# Table of density of states near the Fermi level, density and mean nearest-neighbour distance for crystals of two elements

For 11 crystals of two elements, the table gives the density of states near the Fermi level, density and mean nearest-neighbour distance as calculated with SCAN in VASP 6.6.1.

\begin{tabular}{lrrr}
\hline
crystal & DOS within 0.2 eV of the Fermi level (states/eV per atom) & density (g/cm³) & mean nearest-neighbour distance (Å) \\
\hline
Ni3Si (Cu3Au type) & 0.532 & 8.26 & 2.4390 \\
Hf3Si2 (P4/mbm) & 0.655 & 11.16 & 2.6028 \\
NaP (P4/mmm) & 0.259 & 2.58 & 2.8143 \\
GaAu (P4/nmm) & 0.269 & 12.99 & 2.5341 \\
TaP2 (P6/mmm) & 0.582 & 9.30 & 2.5360 \\
NbO (Pm-3m) & 0.335 & 7.11 & 2.1209 \\
TaAs (P-62m) & 0.408 & 10.88 & 2.5070 \\
LiCu5 (P6/mmm) & 0.278 & 6.85 & 2.4613 \\
MoC (WC type) & 0.196 & 8.69 & 2.1917 \\
W4Mo (R-3m) & 0.442 & 17.81 & 2.7175 \\
CuPt (NiAs type) & 1.200 & 14.62 & 2.4185 \\
\hline
\end{tabular}

The density does not follow the mean nearest-neighbour distance in any recognisable way within this table. A nearly equal mean nearest-neighbour distance, 2.4390 Å for Ni3Si and 2.4185 Å for CuPt, does not mean a similar density. The values are 8.26 g/cm³ and 14.62 g/cm³.